Point defects in crystals that contain nickel: distance to the site's neighbours and change in volume per atom

Using MACE-MPA-0 as implemented in MACE, the distance to the site's neighbours and change in volume per atom were calculated for 11 point defects in crystals that contain nickel. The results are shown below.

\begin{tabular}{lrrrr}
\hline
crystal & crystal structure & defect & mean distance to neighbours (Å) & change in volume (\%) \\
\hline
TiAl3NiPt & Amm2 & 25\% Mg & 2.77 & 0.52 \\
Al3Ni & Cmmm & Ge-doped, cell of 32 atoms & 2.73 & 0.33 \\
NiPd & R-3m & 25\% Co & 2.67 & 0.37 \\
InNi3 & Cu3Au type & Al-doped, cell of 32 atoms & 2.56 & -1.52 \\
Ni4Si3Ge & Pm & 16.7\% Zn & 2.55 & 1.54 \\
NiPtSi2 & P4mm & 12.5\% Au & 2.54 & 0.69 \\
NiRuSi2 & Pmn2\_1 & 6.25\% Al & 2.52 & 0.46 \\
CoNi3Si8 & Pmmm & Pt-doped, cell of 24 atoms & 2.49 & 2.61 \\
ScNi2 & cubic Laves & Al-doped, cell of 24 atoms & 2.43 & 1.44 \\
Ca2NiN2 & I4/mmm & In-doped, cell of 30 atoms & 2.01 & 1.66 \\
SrNi4O8 & R-3m & Pt-doped, cell of 26 atoms & 2.00 & 2.74 \\
\hline
\end{tabular}

Looking down the change in volume per atom column, the largest value belongs to Pt-doped SrNi4O8 (2.74 %) and the smallest to Al-doped InNi3 (-1.52 %). On the whole, the change in volume per atom decreases as the distance to the site's neighbours increases. Check TiAl3NiPt with 25% Mg and Al-doped InNi3 for yourself. TiAl3NiPt with 25% Mg has the larger distance to the site's neighbours (2.77 Å, against 2.56 Å for Al-doped InNi3), yet its change in volume per atom (0.52 %) is larger than that of Al-doped InNi3 (-1.52 %).